## Table of density of states near the Fermi level and Fermi velocity for crystals that contain chlorine

For 7 crystals that contain chlorine we calculated the density of states near the Fermi level and Fermi velocity with PBE in GPAW 26.7.0, and the results are gathered in the table below. The geometries were taken from an earlier relaxation with PBEsol. The mean atomic mass is included for reference and is fixed by the formula, not by any calculation.

| crystal | structure | DOS within 0.2 eV of the Fermi level (states/eV per atom) | mean Fermi velocity (×10⁵ m/s) | mean atomic mass (u) |
|---|---|---|---|---|
| Cu2NCl | C2 | 0.44 | 3.6 | 44.14 |
| Cu2AsCl | P3m1 | 0.39 | 4.8 | 59.37 |
| Ti2NCl | P-3m1 | 0.73 | 1.9 | 36.30 |
| Fe2NCl | P3m1 | 0.67 | 2.3 | 40.29 |
| BaZrPCl | R3m | 0.42 | 2.9 | 73.74 |
| In2PCl | R-3m | 0.38 | 5.7 | 74.02 |
| Hg2PCl | R3m | 0.15 | 3.8 | 116.90 |

The density of states near the Fermi level ranges from 0.15 states/eV per atom for Hg2PCl up to 0.73 states/eV per atom for Ti2NCl. There is a general tendency for the density of states near the Fermi level to be lower in crystals whose mean atomic mass is higher, with some exceptions. BaZrPCl and Cu2AsCl break the pattern: BaZrPCl has the higher mean atomic mass of the two (73.74 u versus 59.37 u), and still its density of states near the Fermi level (0.42 states/eV per atom) is higher than that of Cu2AsCl (0.39 states/eV per atom). If we separate out the 3 crystals that contain nitrogen, their mean density of states near the Fermi level is 0.61 states/eV per atom, against 0.34 states/eV per atom for the remainder of the table.